The table lists the density, volume per atom and band gap of 15 crystals that contain hafnium. The values were calculated with RPBE in SIESTA. The mean atomic mass was not computed in the calculations. It is derived from the formula.

| crystal | structure | density (g/cm³) | volume per atom (Å³) | mean atomic mass (u) | band gap (eV) |
|---|---|---|---|---|---|
| Hf2Co | antifluorite | 11.46 | 20.1 | 139 | 0.000 |
| SrMgHfTiO6 | Pmmm | 5.50 | 13.1 | 43 | 2.083 |
| CaHfO3 | cubic perovskite | 6.25 | 14.2 | 53 | 3.658 |
| ZrHfO4 | I4_1/a | 7.84 | 11.8 | 56 | 4.229 |
| Hf2WMoO10 | Cm | 6.63 | 14.3 | 57 | 0.712 |
| Hf3GeO8 | P3 | 3.67 | 27.8 | 61 | 4.661 |
| HfTiSi4 | F222 | 6.04 | 15.5 | 56 | 0.000 |
| HfN | WC type | 12.95 | 12.3 | 96 | 0.000 |
| HfTi2SnO8 | Imm2 | 5.99 | 12.0 | 43 | 1.617 |
| Hf6BiSb | P-6m2 | 12.69 | 22.9 | 175 | 0.000 |
| HfTi2N3 | Immm | 8.22 | 10.7 | 53 | 0.000 |
| HfVO4 | P-4m2 | 7.51 | 10.8 | 49 | 0.000 |
| Hf3N2 | R-3m | 13.07 | 14.3 | 113 | 0.000 |
| ZrHfO4 | P2_12_12 | 7.18 | 12.9 | 56 | 4.202 |
| HfSi3C4 | R3m | 5.34 | 12.1 | 39 | 1.294 |

- Crystals with a higher mean atomic mass mostly have a larger volume per atom as well.
- Compare ZrHfO4 (I4_1/a) and SrMgHfTiO6. The mean atomic mass is 56 u for ZrHfO4 (I4_1/a) and 43 u for SrMgHfTiO6. The volume per atom is 11.8 Å³ for ZrHfO4 (I4_1/a) and 13.1 Å³ for SrMgHfTiO6. So ZrHfO4 (I4_1/a) has the higher mean atomic mass but the smaller volume per atom.
- The smallest volume per atom is found for HfTi2N3, with 10.7 Å³. The largest is found for Hf3GeO8, with 27.8 Å³.

Band gaps calculated with RPBE are usually smaller than measured ones.